## Data brief on crystals that contain tin: band gap and volume per atom

For 18 crystals that contain tin, I give the band gap and volume per atom below. These are calculated values, obtained with PBEsol+D3(BJ) as implemented in SIESTA. Mean atomic masses come from the chemical formulas and are not part of the computed results.

| crystal | structure | band gap (eV) | volume per atom (Å³) | mean atomic mass (u) |
|---|---|---|---|---|
| SnO2 | P6_222 | 1.73 | 22.107 | 50.2 |
| SnSiO4 | Pmmm | 1.39 | 10.215 | 35.1 |
| SnS2 | I-42d | 1.38 | 24.712 | 60.9 |
| SnC | zinc blende | 1.03 | 16.010 | 65.4 |
| SnS2 | Fd-3m | 0.85 | 22.425 | 60.9 |
| GeSnO4 | I4_1md | 0.57 | 11.005 | 42.6 |
| SnS2 | P6_3mc | 0.55 | 21.415 | 60.9 |
| SnO2 | rutile | 0.44 | 12.399 | 50.2 |
| GeSn3O8 | Immm | 0.44 | 11.691 | 46.4 |
| CdSnO2 | P2_1/m | 0.36 | 16.573 | 65.8 |
| SnSeS | Cm | 0.26 | 22.946 | 76.6 |
| GeSnO4 | Pmmm | 0.26 | 11.050 | 42.6 |
| SnSe2 | CdI2 type | 0.00 | 24.448 | 92.2 |
| Zn2Cu4GeSnSe8 | C2 | 0.00 | 22.034 | 75.5 |
| ZnSnN2 | R3m | 0.00 | 13.462 | 53.0 |
| Cu2HgSnSe4 | I-4 | 0.00 | 24.227 | 95.3 |
| CdAu2SnS4 | I-42m | 0.00 | 23.131 | 94.2 |
| Cu2ZnSnSe4 | I-4 | 0.00 | 22.614 | 78.4 |

The volume per atom is largest for SnS2 (I-42d) and smallest for SnSiO4, at 24.712 Å³ and 10.215 Å³ respectively. On the whole, the volume per atom follows the mean atomic mass: a higher mean atomic mass mostly comes with a larger volume per atom. Compare Cu2ZnSnSe4 with SnS2 (I-42d): Cu2ZnSnSe4 has the higher mean atomic mass (78.4 u versus 60.9 u), but a volume per atom (22.614 Å³) that is smaller than that of SnS2 (I-42d) (24.712 Å³). Averaged over the 7 crystals that contain oxygen, the volume per atom is 13.577 Å³, against 21.584 Å³ for the rest.